In this exercise we look at 7 crystals of two elements. For each one, the mean nearest-neighbour distance and density of states near the Fermi level were calculated with LAK, using VASP.

| crystal | mean nearest-neighbour distance (Å) | DOS within 0.2 eV of the Fermi level (states/eV per atom) |
|---|---|---|
| Si3Sn (Fm-3m) | 2.84 | 0.488 |
| BaPt5 (P6/mmm) | 2.83 | 0.624 |
| NbMo3 (Immm) | 2.78 | 0.470 |
| Li3Si (Cu3Au type) | 2.78 | 0.480 |
| Ta7Ir (Pm-3) | 2.70 | 0.753 |
| IrRu3 (Pmm2) | 2.68 | 0.849 |
| MoC (NiAs type) | 2.22 | 0.381 |

The density of states near the Fermi level ranges from 0.381 states/eV per atom for MoC up to 0.849 states/eV per atom for IrRu3. Plotting density of states near the Fermi level against mean nearest-neighbour distance for this table would show a scatter without a clear trend.